Results for crystals of space group P4/mmm: elastic constant C11, shear modulus and elastic constant C44

Below are 9 crystals of space group P4/mmm with their elastic constant C11, shear modulus and elastic constant C44. All values were calculated with PBEsol in VASP.

| crystal | C11 (GPa) | shear modulus (GPa) | C44 (GPa) |
|---|---|---|---|
| VPt | 584 | 157.9 | 180.12 |
| NaAgF2 | 78 | 15.1 | 12.93 |
| ZrSnPb2O6 | 278 | 83.1 | 71.03 |
| MgFeO2 | 368 | 57.5 | 17.11 |
| InCuAg2 | 129 | 26.2 | 42.88 |
| K2PdF4 | 48 | 13.1 | 11.47 |
| BaTaAsO2 | 266 | 73.7 | 46.88 |
| AgPt | 325 | 49.9 | 60.87 |
| CdSnO2 | 164 | 36.7 | 33.18 |

There is a general tendency for the elastic constant C11 to be higher where the shear modulus is higher. Take ZrSnPb2O6 and MgFeO2, which do not fit: the shear modulus of ZrSnPb2O6 is higher (83.1 GPa, against 57.5 GPa for MgFeO2), whilst its elastic constant C11 is lower (278 GPa, against 368 GPa). If you take the 3 crystals that contain silver, their mean shear modulus comes to 30.4 GPa, against 70.3 GPa for the remainder. Of all the crystals here, VPt has the highest shear modulus (157.9 GPa) and K2PdF4 the lowest (13.1 GPa).